This table shows the density of states near the Fermi level and change in volume per atom of 13 point defects in crystals that contain sulfur. None of the values is measured: all were calculated in tblite 0.8.0 with GFN1-xTB.

```
crystal     crystal structure                      defect  DOS within 0.4 eV of the Fermi level (states/eV per atom)  change in volume (%)
TiS                   WC type  Cl-doped, cell of 54 atoms                                                      2.998                  3.02
TaW2MoS8                P-6m2  Te-doped, cell of 36 atoms                                                      0.248                  0.58
Nb3S4                  P6_3/m  Ta-doped, cell of 28 atoms                                                      0.891                 −0.28
Ti2CuS4                spinel  Pt-doped, cell of 28 atoms                                                      0.926                  0.16
TaW3S8                  P-6m2                    4.17% Sb                                                      0.336                 −1.34
NbWMo2S8                P-6m2  Sc-doped, cell of 48 atoms                                                      0.423                  0.17
TaMo3S8                 P-6m2  As-doped, cell of 36 atoms                                                      0.370                 −1.68
TiMoS4                  P-6m2  Nb-doped, cell of 24 atoms                                                      0.691                 −2.56
NbW3S8                   Imm2                    12.5% Cl                                                      0.019                  0.80
Mo6SnS8                   R-3                    12.5% Se                                                      0.602                  1.49
NbMo3S8                  Pmm2  Sb-doped, cell of 24 atoms                                                      0.380                 −2.27
TaMo3Se2S6                 Pm  Cl-doped, cell of 24 atoms                                                      0.200                  1.27
NbMoS4                   Pmma  Ta-doped, cell of 24 atoms                                                      0.564                 −0.43
```

If we compare the density of states near the Fermi level with the change in volume per atom, no clear pattern appears in this set of crystals. The density of states near the Fermi level ranges from 0.019 states/eV per atom for NbW3S8 with 12.5% Cl to 2.998 states/eV per atom for Cl-doped TiS.